Calculated band gaps for a set of crystals of space group I-4

The following table summarizes calculated band gaps for 17 crystals of space group I-4. The calculations employed PBEsol as implemented in FLEUR MaX-R8.1. Structural relaxation preceded the present calculations and was carried out with r2SCAN. The mean atomic mass requires no calculation and is obtained from the chemical formula.

| crystal | mean atomic mass (u) | band gap (eV) |
|---|---|---|
| MgHgSn2As4 | 95.3 | 0.000 |
| In2CuAgTe4 | 113.9 | 0.000 |
| Hg5Te4Se | 159.2 | 0.000 |
| MgHgPb2As4 | 117.4 | 0.000 |
| InTlAg2S4 | 82.9 | 0.000 |
| Si2Ge4SnPb | 84.1 | 0.000 |
| BeCdGe2As4 | 70.8 | 0.325 |
| In4SeC2S | 74.3 | 0.411 |
| CdAgAuSiS4 | 71.7 | 0.500 |
| GaAuSiSe4 | 87.2 | 1.029 |
| AlGaTe5 | 105.0 | 1.273 |
| GaCuSiSe4 | 68.2 | 1.403 |
| Al2CdTe4 | 96.7 | 1.632 |
| ZnBeGe2N4 | 34.5 | 2.437 |
| Al2CdS4 | 42.1 | 2.682 |
| Ca2SiGeN4 | 29.6 | 3.670 |
| BAsO4 | 25.0 | 4.662 |

Separating the 3 crystals that contain mercury from the rest gives mean band gap values of 0.000 eV and 1.430 eV, respectively. Crystals with a larger band gap tend to have a lower mean atomic mass.

One departure from the trend concerns Al2CdTe4 and BeCdGe2As4: the band gap of Al2CdTe4 is larger (1.632 eV versus 0.325 eV), yet its mean atomic mass (96.7 u) is higher than that of BeCdGe2As4 (70.8 u). Likewise, AlGaTe5 does not follow the trend when compared with InTlAg2S4: its band gap is larger (1.273 eV against 0.000 eV), whereas its mean atomic mass, at 105.0 u, is higher than the 82.9 u of InTlAg2S4.